### Crystals of space group Pmc2_1 that contain phosphorus and their mean nearest-neighbour distance, density and lattice parameter b

For 6 crystals of space group Pmc2_1 that contain phosphorus, the table gives the mean nearest-neighbour distance, density and lattice parameter b. The calculations used LDA as implemented in GPAW. Mean atomic masses are taken from the formulas, not from the calculations.

\begin{tabular}{lrrrr}
\hline
crystal & mean nearest-neighbour distance (Å) & density (g/cm³) & mean atomic mass (u) & b (Å) \\
\hline
GaInP2 & 2.394 & 4.603 & 62 & 6.8825 \\
Ga2AsP & 2.373 & 4.817 & 61 & 6.7518 \\
AlGaAsP & 2.375 & 3.972 & 51 & 6.7537 \\
KGe3P3 & 2.453 & 3.470 & 50 & 8.9157 \\
Al2AsP & 2.375 & 3.131 & 40 & 6.7637 \\
GaAlP2 & 2.349 & 3.279 & 40 & 6.6331 \\
\hline
\end{tabular}

Crystals with a larger mean nearest-neighbour distance mostly have a larger lattice parameter b as well. KGe3P3 has the largest lattice parameter b, at 8.9157 Å, and GaAlP2 the smallest, at 6.6331 Å.